# A table of density of states near the Fermi level and distance to the site's neighbours for antimony-doped crystals that contain oxygen

Here we look at 10 antimony-doped crystals that contain oxygen. For each one, r2SCAN calculations in VASP 6.6.1 gave the density of states near the Fermi level and distance to the site's neighbours shown in the table.

| crystal | crystal structure | defect | DOS within 0.4 eV of the Fermi level (states/eV per atom) | mean distance to neighbours (Å) |
|---|---|---|---|---|
| NbO | Pm-3m | Sb-doped, cell of 24 atoms | 0.3 | 2.2619 |
| RuO2 | Pa-3 | Sb-doped, cell of 24 atoms | 0.6 | 2.0122 |
| IrRuO4 | P-42_1m | Sb-doped, cell of 24 atoms | 0.4 | 1.9958 |
| Ba2CoWO6 | Fm-3m | Sb-doped, cell of 40 atoms | 0.2 | 2.1661 |
| Ag5Pb2O6 | P-31m | Sb-doped, cell of 26 atoms | 0.1 | 2.0082 |
| RhO2 | P4_2/mnm | Sb-doped, cell of 24 atoms | 0.5 | 1.9768 |
| La2BiO2 | I4/mmm | Sb-doped, cell of 25 atoms | 0.2 | 3.9338 |
| BaRuO3 | P6_3/mmc | Sb-doped, cell of 30 atoms | 0.6 | 1.9911 |
| Sr2HfCrO6 | Fm-3m | Sb-doped, cell of 40 atoms | 0.2 | 1.9450 |
| CrO2 | P4_2/mnm | Sb-doped, cell of 24 atoms | 0.3 | 1.9658 |

The largest distance to the site's neighbours in the table belongs to Sb-doped La2BiO2 (3.9338 Å), the smallest to Sb-doped Sr2HfCrO6 (1.9450 Å). Knowing the distance to the site's neighbours of a crystal here tells you little about its density of states near the Fermi level. A similar distance to the site's neighbours does not mean a similar density of states near the Fermi level. Sb-doped Ag5Pb2O6 and Sb-doped BaRuO3 have a distance to the site's neighbours of 2.0082 Å and 1.9911 Å, but a density of states near the Fermi level of 0.1 states/eV per atom and 0.6 states/eV per atom.